Listed here are the gap between filled and empty levels and maximum atomic spin moment of 8 point defects in crystals that contain silicon, as obtained from LDA calculations run in SIESTA. Before these calculations, all structures were relaxed with r2SCAN.

```
crystal,crystal structure,defect,gap between filled and empty levels (eV),max. spin moment of an atom (μB)
Al2SiO5,Pnma,"N-doped, cell of 32 atoms",0.87,0.76
MgSiO3,R3c,"Si vacancy, cell of 39 atoms",0.00,0.46
SiN2,Pa-3,"W-doped, cell of 48 atoms",0.06,1.38
Sc2SiGeO7,Cm,14.3% N,0.11,0.67
Si3N4,I-43d,"N vacancy, cell of 27 atoms",0.00,0.19
Ge2SiN4,I-42d,"Ga-doped, cell of 28 atoms",0.00,0.11
In2Si2O7,C2/m,"C-doped, cell of 44 atoms",0.43,1.45
Zn4Si3GeN8,P1,"N vacancy (site 2 of 8), cell of 31 atoms",0.03,0.27
```

If one sorts the crystals by maximum atomic spin moment, the gap between filled and empty levels mostly increases along with it: a larger maximum atomic spin moment tends to come with a larger gap between filled and empty levels. One exception is the Si vacancy in MgSiO3. Its maximum atomic spin moment is larger than that of the N vacancy in Zn4Si3GeN8 (0.46 μB against 0.27 μB), and still its gap between filled and empty levels, at 0.00 eV, is smaller than that of the N vacancy in Zn4Si3GeN8, at 0.03 eV. If we separate the 4 crystals that contain oxygen from the rest, their mean gap between filled and empty levels is 0.35 eV, against 0.02 eV for the rest.